Calculated elastic constant C12 and volume per atom of crystals that contain mercury

The table lists the elastic constant C12 and volume per atom of 7 crystals that contain mercury, as calculated with LDA in GPAW.

| crystal | structure | C12 (GPa) | volume per atom (Å³) |
|---|---|---|---|
| Hg3Bi | Fm-3m | 67.00 | 24.07 |
| MgHgS2 | P3m1 | 56.25 | 23.26 |
| CdHg2S3 | I-4m2 | 45.02 | 24.38 |
| MgHg2Te3 | P3m1 | 36.48 | 32.89 |
| ZnHg2Te3 | I-4m2 | 29.25 | 30.95 |
| HgCdTe2 | P-4m2 | 28.40 | 32.91 |
| MgHg2Te3 | I-4m2 | 26.87 | 32.86 |

A general tendency is observed for the volume per atom to fall as the elastic constant C12 rises. One departure is seen for Hg3Bi, whose elastic constant C12 of 67.00 GPa is higher than the 56.25 GPa of MgHgS2, while its volume per atom of 24.07 Å³ is larger than the 23.26 Å³ of MgHgS2.